# Crystals of space group P-6 that contain nitrogen: formation energy and net spin moment per atom

We calculated the formation energy and net spin moment per atom of 7 crystals of space group P-6 that contain nitrogen. The method was PBEsol, and the program was Quantum ESPRESSO 7.5. The mean atomic mass is not a calculated result. It follows directly from the chemical formula.

```
crystal      formation energy (eV/atom)  net moment per atom (μB)  mean atomic mass (u)
TaCrWN3                          -0.633                     0.346                 76.47
TaCrN2                           -0.799                     0.283                 65.24
Ta2CrN3                          -0.961                     0.195                 75.99
Ba3Sr3Mn2N6                      -0.815                     0.147                 62.05
TiCrN2                           -1.018                     0.048                 31.97
Ti3Cr2MoN6                       -1.055                     0.044                 35.63
Ti3CrMo2N6                       -1.090                     0.037                 39.29
```

The net spin moment per atom of TaCrWN3 is the largest in this set, at 0.346 μB. At the other end, Ti3CrMo2N6 has a net spin moment per atom of 0.037 μB. In this table, net spin moment per atom and formation energy mostly rise together. A few crystals may depart from this.

Compare Ta2CrN3 with Ba3Sr3Mn2N6. The net spin moment per atom is 0.195 μB for Ta2CrN3 and 0.147 μB for Ba3Sr3Mn2N6. The formation energy, however, is -0.961 eV/atom for Ta2CrN3 and -0.815 eV/atom for Ba3Sr3Mn2N6, so that of Ta2CrN3 is lower. 3 crystals in the table contain tantalum. Their mean net spin moment per atom is 0.275 μB. The remaining crystals average 0.069 μB.